### Survey of crystals of space group C2/m with respect to net spin moments per atom

Calculations with r2SCAN in VASP 6.6.1 were carried out for 10 crystals of space group C2/m. The table gives the resulting net spin moments per atom. The atomic positions and cell parameters were fixed at the result of a preceding relaxation with PBE+U. The mean atomic mass requires no calculation of the crystal, as it is fixed by the chemical formula. Whether all of these crystals can actually be prepared is not determined by the calculations, and several of them exist only on paper.

```
crystal	net moment per atom (μB)	mean atomic mass (u)
MnCr2Se2O10	0.333	31.79
V4TlO10	0.067	37.88
Li2NiO2F	0.167	20.59
Li3CrNi4O8	0.563	27.22
CsVW2O8	0.000	56.63
Ni2Si2O7	0.182	25.96
NaCoAgO2	0.000	44.36
Li4In3CoO8	0.000	34.95
Fe3Ag2Pb2O6	0.000	68.74
FePbPO5	0.000	46.75
```

A higher mean atomic mass mostly goes together with a smaller net spin moment per atom in this table. The tendency does not hold for MnCr2Se2O10 and Li2NiO2F: with 31.79 u the mean atomic mass of MnCr2Se2O10 is higher than the 20.59 u of Li2NiO2F, while the net spin moment per atom of MnCr2Se2O10, 0.333 μB, is larger than that of Li2NiO2F, 0.167 μB. Among the crystals in the table, 3 contain nickel. Their mean net spin moment per atom is 0.304 μB, while that of the rest is 0.057 μB.